Using MACE-MPA-0 as implemented in MACE, the elastic constant C11, minimum optical phonon frequency and shear modulus were calculated for 10 crystals of space group R3m. The results are shown below.

| crystal | C11 (GPa) | min. optical phonon at Γ (cm⁻¹) | shear modulus (GPa) |
|---|---|---|---|
| Ta2Co9W | 414.82 | 85.45 | 114.1 |
| Fe2Co2Pt | 335.63 | 61.95 | 68.2 |
| AlIn4N5 | 202.06 | 53.79 | 51.7 |
| In2Cd3O6 | 150.37 | 34.61 | 25.3 |
| Al2Cd3O6 | 142.33 | 22.05 | 19.6 |
| Ga2Cd3O6 | 138.47 | 26.61 | 20.0 |
| GaInAsN | 129.78 | 66.15 | 28.9 |
| Ga2In3As2P3 | 104.70 | 38.02 | 27.6 |
| AlIn4As5 | 91.14 | 30.79 | 22.0 |
| Al4InSb5 | 83.77 | 31.15 | 22.8 |

The highest shear modulus in the table is that of Ta2Co9W, at 114.1 GPa. At the other end stands Al2Cd3O6, with 19.6 GPa. As a rule, the minimum optical phonon frequency and the shear modulus rise together here, although the rule need not hold for every pair. Not every pair follows this. Although GaInAsN has a higher minimum optical phonon frequency than Fe2Co2Pt (66.15 cm⁻¹ against 61.95 cm⁻¹), its shear modulus is lower (28.9 GPa against 68.2 GPa).